The values below were calculated, not measured. They cover mean nearest-neighbour distance and density of states near the Fermi level for 9 crystals of space group P-6m2 and were obtained with PBEsol in VASP 6.6.1. Mean atomic masses were taken from the formulas and were not a result of the calculations.

| crystal | mean nearest-neighbour distance (Å) | DOS within 0.2 eV of the Fermi level (states/eV per atom) | mean atomic mass (u) |
|---|---|---|---|
| ZnAl2GeO6 | 1.8537 | 0.08 | 29 |
| ZrTi2 | 2.7635 | 1.15 | 62 |
| ScTaNO | 2.1996 | 0.53 | 64 |
| ScZrInC | 2.4969 | 0.61 | 66 |
| Zr3Ta2C5 | 2.2921 | 0.55 | 70 |
| Sr2NiCuAs2 | 2.6520 | 0.47 | 75 |
| Zr4AlGe | 2.8166 | 0.75 | 77 |
| Ta4AlInC2 | 2.3565 | 0.39 | 111 |
| Pt3Ir | 2.7340 | 1.76 | 194 |

On the whole, a larger mean nearest-neighbour distance went with a higher density of states near the Fermi level in this table. The comparison of Sr2NiCuAs2 with Zr3Ta2C5 ran the other way. With 2.6520 Å against 2.2921 Å, Sr2NiCuAs2 had the larger mean nearest-neighbour distance, yet its density of states near the Fermi level of 0.47 states/eV per atom was lower than the 0.55 states/eV per atom of Zr3Ta2C5.